**A table of mean nearest-neighbour distance, density and density of states near the Fermi level for crystals that contain tungsten**

We calculated the mean nearest-neighbour distance, density and density of states near the Fermi level of 18 crystals that contain tungsten with PBE+rVV10L, using VASP 6.6.1. The results are shown in the table below. We should keep in mind that the mean atomic mass is not a calculated result. It is simply read off from the formula.

```
crystal	structure	mean nearest-neighbour distance (Å)	density (g/cm³)	mean atomic mass (u)	DOS within 0.2 eV of the Fermi level (states/eV per atom)
WMo	CsCl type	2.7416	14.64	140	0.52
WC	WC type	2.2029	15.55	98	0.15
WSi2	I4/mmm	2.6092	9.78	80	0.09
WGe2	I4/mmm	2.6996	11.85	110	0.29
ReWTe2Se2	P3m1	2.6014	9.53	131	0.58
Ta3Pt5W2	P4/mmm	2.7849	19.63	189	0.71
TaW2Si6	Fmmm	2.6340	9.48	80	0.26
Ta2W3	R-3m	2.7612	18.10	183	0.42
TiWTe2Se2	P3m1	2.6236	7.48	107	0.41
ZrWN2	R-3m	2.2100	11.44	76	0.47
WMoN2	P-3m1	2.1815	12.65	77	0.45
HfWO4	P4/mmm	2.1451	11.39	71	0.74
TaWTe2Se2	P3m1	2.6440	9.02	130	0.54
TaNbW2	P4/mmm	2.7993	15.77	160	0.69
WSiGe	I4mm	2.6436	10.89	95	0.16
VWN2	Pmm2	2.1226	11.50	66	0.48
VWSi	half-Heusler	2.5511	8.54	88	0.81
WAs2	I4/mmm	2.6711	10.10	111	0.68
```

The mean atomic mass and the mean nearest-neighbour distance tend to go together here. In most cases, a crystal whose mean atomic mass is higher also has a mean nearest-neighbour distance that is larger, although there can be exceptions. ReWTe2Se2 does not follow this pattern. Its mean atomic mass of 131 u is higher than the 95 u of WSiGe, yet its mean nearest-neighbour distance, 2.6014 Å, is smaller than that of WSiGe (2.6436 Å).